**Density of states near the Fermi level, density and lattice parameter a, computed for crystals of space group Fm-3m that contain bromine**

This table lists density of states near the Fermi level, density and lattice parameter a for 8 crystals of space group Fm-3m that contain bromine, all calculated with r2SCAN in VASP 6.6.1.

| crystal | DOS within 0.2 eV of the Fermi level (states/eV per atom) | density (g/cm³) | a (Å) |
|---|---|---|---|
| Rb2TeBrF6 | 0.388 | 3.4 | 9.85 |
| Cs2SeBrF6 | 0.393 | 4.0 | 9.64 |
| Mg2FeBr6 | 0.459 | 4.0 | 9.90 |
| Cs2MoBr6 | 0.712 | 4.4 | 10.81 |
| Na2TaBr6 | 0.889 | 4.3 | 10.32 |
| K2TaBr6 | 0.965 | 4.3 | 10.48 |
| Rb2TaBr6 | 1.041 | 4.6 | 10.60 |
| Cs2TaBr6 | 1.167 | 4.8 | 10.85 |

Of all the crystals listed, Cs2TaBr6 comes out with the highest density, 4.8 g/cm³, while Rb2TeBrF6 has the lowest, 3.4 g/cm³. There's a general trend here: the higher the density, the larger the lattice parameter a, more or less. Cs2SeBrF6 and Rb2TeBrF6 don't follow the trend. The density of Cs2SeBrF6 is 4.0 g/cm³, that of Rb2TeBrF6 3.4 g/cm³, yet Cs2SeBrF6 has the smaller lattice parameter a: 9.64 Å against 9.85 Å.